A table of volume per atom and density of states near the Fermi level for crystals that contain copper

Collected here are the volume per atom and density of states near the Fermi level of 17 crystals that contain copper, as obtained from PBE calculations in CP2K 2026.2.

\begin{tabular}{lrrr}
\hline
crystal & structure & volume per atom (Å³) & DOS within 0.2 eV of the Fermi level (states/eV per atom) \\
\hline
AlNiCu & half-Heusler & 14.424 & 0.57 \\
Li2Cu2WS4 & I-42m & 18.347 & 0.82 \\
Ca2CuO3 & Immm & 13.000 & 0.12 \\
Fe2Cu2SbAs & P4mm & 15.464 & 0.41 \\
CuRu3 & R-3m & 13.674 & 0.94 \\
Al3Cu2Pt & Fmm2 & 14.534 & 0.36 \\
Cu2Pt & I4/mmm & 13.314 & 0.38 \\
GaCuTe2 & R-3m & 23.596 & 0.64 \\
Cu2Ir & I4/mmm & 13.004 & 0.91 \\
LiCu2P2 & I4/mmm & 14.653 & 0.20 \\
Zn4CoCu2Au & Pmmm & 13.613 & 0.47 \\
Al5NiCu2 & Pmm2 & 14.156 & 0.37 \\
ZrTaCu & I4mm & 17.654 & 0.94 \\
CuRu & CsCl type & 13.042 & 1.30 \\
Al3NiCu & I4mm & 13.633 & 0.42 \\
Cu3AgPt2 & Pm & 14.385 & 0.38 \\
CuPd3Sn2 & Immm & 17.950 & 0.42 \\
\hline
\end{tabular}

Of all the entries, CuRu reaches the highest density of states near the Fermi level and Ca2CuO3 the lowest density of states near the Fermi level, at 1.30 states/eV per atom and 0.12 states/eV per atom respectively. As far as this table shows, the volume per atom cannot be told from the density of states near the Fermi level.